## Films with (001) faces: ionisation energy, electron affinity and band gap

In this section we compare 10 films with (001) faces. With PBE in GPAW 26.7.0, we calculate their ionisation energy, electron affinity and band gap, which the table lists. The calculations use crystal structures that we relax beforehand with PBEsol.

```
crystal        crystal structure                     film  ionisation energy (eV)  electron affinity (eV)  band gap (eV)
Li2CO3(001)                 C2/c                    8.4 Å                     6.0                   0.984          5.056
Li4NF(001)                I4_1/a                    9.8 Å                     2.4                   1.487          0.950
TeO2(001)               P4_12_12                    7.4 Å                     5.7                   2.395          3.335
Sb2O3(001)                  Pccn                   10.8 Å                     5.0                   3.110          1.857
MgGeO3(001)                 C2/c                    5.1 Å                     6.4                   3.503          2.858
SiO2(001)                 rutile                    5.4 Å                     7.9                   3.542          4.371
PbTe(001)              rock salt                   16.1 Å                     4.5                   3.708          0.783
AgCl(001)              rock salt                   10.9 Å                     5.4                   4.333          1.079
Ta2SbN5(001)                   –  10 Å, Sb at the surface                     5.0                   4.412          0.581
Os3Se4S2(001)                  –    9 Å, S at the surface                     4.9                   4.643          0.272
```

Crystals with a larger band gap tend to have a smaller electron affinity. Compared with Li4NF(001), SiO2(001) goes against the trend. It has a larger band gap, 4.371 eV instead of 0.950 eV, and still its electron affinity of 3.542 eV is larger than the 1.487 eV of Li4NF(001). Of all the crystals here, Os3Se4S2(001) shows the largest electron affinity, at 4.643 eV, while Li2CO3(001) shows the smallest electron affinity, at 0.984 eV.